Crystals of space group C2 that contain oxygen compared by volume per atom, effective electron mass and formation energy

The table below lists the volume per atom, effective electron mass and formation energy of 8 crystals of space group C2 that contain oxygen, all calculated with PBEsol in SIESTA.

\begin{tabular}{lrrr}
\hline
crystal & volume per atom (Å³) & electron mass (mₑ) & formation energy (eV/atom) \\
\hline
Li4Al3GaO8 & 10.79 & 0.459 & -2.58 \\
Li4AlGa3O8 & 11.19 & 0.424 & -2.24 \\
LuYSi2O7 & 12.68 & 0.484 & -3.30 \\
MgV2CdO7 & 13.08 & 2.283 & -2.38 \\
LaYSi2O7 & 13.58 & 0.565 & -3.27 \\
V2CdHgO7 & 14.28 & 1.287 & -1.93 \\
Ba2Zn3PbO6 & 16.20 & 0.611 & -1.90 \\
ZrHf2Si2SnO12 & 20.13 & 1.226 & -2.73 \\
\hline
\end{tabular}

Of the crystals listed, ZrHf2Si2SnO12 has the largest volume per atom (20.13 Å³) and Li4Al3GaO8 the smallest (10.79 Å³). There is a tendency, rather than a strict rule, for a larger volume per atom to accompany a larger effective electron mass. One case running against this is Ba2Zn3PbO6, whose volume per atom (16.20 Å³) exceeds that of MgV2CdO7 (13.08 Å³) while its effective electron mass (0.611 mₑ) is smaller than that of MgV2CdO7 (2.283 mₑ).